### Minimum direct gap and density for a set of crystals of four elements

The table below lists 8 crystals of four elements with their minimum direct gap and density, all calculated with PBE in VASP.

| crystal | structure | minimum direct gap (eV) | density (g/cm³) |
|---|---|---|---|
| Sr2PtSeO6 | I4/m | 0.173 | 6.99 |
| LaYAl2O6 | P-3m1 | 3.645 | 4.88 |
| LaCuSeO | P4/nmm | 1.520 | 6.72 |
| BaZr2SnO6 | I-42m | 2.747 | 6.05 |
| Y2ScInN4 | I4/mmm | 0.485 | 6.00 |
| Ca2ZrTeO6 | C2/m | 2.090 | 4.72 |
| HfTiPb2O6 | I4mm | 2.773 | 8.94 |
| Al2Ga3SbN6 | Cm | 0.618 | 5.26 |

The highest density in the table belongs to HfTiPb2O6 (8.94 g/cm³), and the lowest to Ca2ZrTeO6 (4.72 g/cm³). In this table there is no clear relation between the density and the minimum direct gap. With densities of 6.05 g/cm³ and 6.00 g/cm³, BaZr2SnO6 and Y2ScInN4 are almost level, but the minimum direct gap separates them clearly: 2.747 eV against 0.485 eV.